The table lists 7 crystals of space group Amm2 with their band gap, maximum zone-centre phonon frequency without LO shift, formation energy and minimum optical phonon frequency. All values were calculated with LDA in Quantum ESPRESSO.

```
crystal    band gap (eV)  max. phonon at Γ, no LO shift (cm⁻¹)  formation energy (eV/atom)  min. optical phonon at Γ (cm⁻¹)
GeSnO3             1.399                                 725.0                       -1.54                           -223.1
SnSiO3             0.798                                 724.8                       -1.51                           -357.9
MgZrO3             1.954                                 719.8                       -3.09                           -155.3
ZrGeO3             2.388                                 648.7                       -2.64                           -231.7
SrZrO3             3.476                                 599.2                       -3.63                            -34.8
Ga4AsP3            1.191                                 363.1                       -0.38                             67.1
Zn4TeSe2S          0.540                                 291.9                       -0.61                             44.1
```

In most cases, the crystal with the higher minimum optical phonon frequency has the lower maximum zone-centre phonon frequency without LO shift. Some pairs break this pattern. GeSnO3 and SnSiO3 form an exception. The minimum optical phonon frequency of GeSnO3 is -223.1 cm⁻¹, against -357.9 cm⁻¹ for SnSiO3. The maximum zone-centre phonon frequency without LO shift of GeSnO3 is 725.0 cm⁻¹, which is higher than the 724.8 cm⁻¹ of SnSiO3.

Some phonon frequencies in the table may be negative. These are imaginary frequencies. Their presence means that the structure is unstable in the form given.